## Crystals of space group I-42d: volume per atom, band gap, maximum zone-centre phonon frequency without LO shift and minimum optical phonon frequency

Calculated data: volume per atom, band gap, maximum zone-centre phonon frequency without LO shift and minimum optical phonon frequency of 6 crystals of space group I-42d. Method: LDA. Program: unnamed code.

| crystal | volume per atom (Å³) | band gap (eV) | max. phonon at Γ, no LO shift (cm⁻¹) | min. optical phonon at Γ (cm⁻¹) |
|---|---|---|---|---|
| GeS2 | 22.01 | 2.076 | 400.52 | 91.38 |
| SiS2 | 20.72 | 2.614 | 547.65 | 118.67 |
| SiSe2 | 24.31 | 2.093 | 446.81 | 66.89 |
| SnS2 | 25.15 | 1.420 | 346.50 | 58.62 |
| AlAgTe2 | 28.96 | 1.099 | 317.67 | 34.47 |
| SiO2 | 14.74 | 5.763 | 1120.51 | 134.93 |

For volume per atom, the top value is 28.96 Å³, for AlAgTe2. The bottom value is 14.74 Å³, for SiO2. Ranking by volume per atom gives the ranking by minimum optical phonon frequency turned upside down.

With LDA, expect slightly small volumes and slightly high densities compared with measurement.